Results for crystals that contain indium: density and mean nearest-neighbour distance

For 14 crystals that contain indium, density and mean nearest-neighbour distance were calculated with PET-MAD-S 1.6 in UPET. The table sums up what came out. The average atomic mass needs no calculation of this kind, since the formula fixes it.

| crystal | structure | density (g/cm³) | mean nearest-neighbour distance (Å) | mean atomic mass (u) |
|---|---|---|---|---|
| InRu2W | Heusler | 13.38 | 2.723 | 125.2 |
| TaIn | CsCl type | 12.70 | 2.929 | 147.9 |
| In4Au | Ccce | 8.87 | 2.845 | 131.2 |
| LaInRh | P-62m | 8.54 | 2.920 | 118.9 |
| GaIn2N3 | I4/mmm | 8.12 | 2.164 | 56.9 |
| In5CuAgSn | P4mm | 8.00 | 2.984 | 108.0 |
| Ga3InN4 | C2/m | 7.53 | 2.085 | 47.5 |
| Na2In3Sn2Pb | Pmmm | 6.63 | 3.290 | 104.4 |
| Sc3In2N5 | I4/mmm | 6.09 | 2.248 | 43.5 |
| GaInSb2 | F-43m | 5.55 | 2.715 | 107.0 |
| InP | P4/nmm | 5.37 | 2.672 | 72.9 |
| AlIn3SbAsP2 | Ima2 | 4.81 | 2.512 | 78.8 |
| GaInS2 | I222 | 4.42 | 2.544 | 62.2 |
| MgIn4CuS8 | F-43m | 4.38 | 2.458 | 57.4 |

- Sorting by mean nearest-neighbour distance mostly sorts by mean atomic mass as well: crystals with a larger mean nearest-neighbour distance generally show a higher mean atomic mass.
- Compare Na2In3Sn2Pb with InRu2W: Na2In3Sn2Pb has the larger mean nearest-neighbour distance, 3.290 Å against 2.723 Å, and still its mean atomic mass is lower, 104.4 u against 125.2 u.
- For mean nearest-neighbour distance, the range runs from 2.085 Å for Ga3InN4 up to 3.290 Å for Na2In3Sn2Pb.